Table of crystals that contain lead with band gaps

I computed band gaps for 8 crystals that contain lead with PBE, using Elk 10.4.9. The results are in the table. The geometries come from an earlier PBEsol relaxation. The mean atomic mass is not computed. I derived it from the formula.

| crystal | structure | mean atomic mass (u) | band gap (eV) |
|---|---|---|---|
| BaPbS2 | R-3m | 102.2 | 1.86 |
| PbTiO3 | P4mm | 60.6 | 1.71 |
| PbS | rock salt | 119.6 | 0.30 |
| Pb2SeS | R-3m | 131.4 | 0.27 |
| CaPb3 | Cu3Au type | 165.4 | 0.00 |
| Ba3PbO | Pm-3m | 127.0 | 0.00 |
| HgPbTeS | P4/mmm | 141.9 | 0.00 |
| Nb3Pb | Pm-3n | 121.5 | 0.00 |

Where the mean atomic mass is higher, the band gap is mostly smaller. One exception: Pb2SeS has a higher mean atomic mass than Nb3Pb, 131.4 u against 121.5 u, but its band gap is larger, 0.27 eV against 0.00 eV.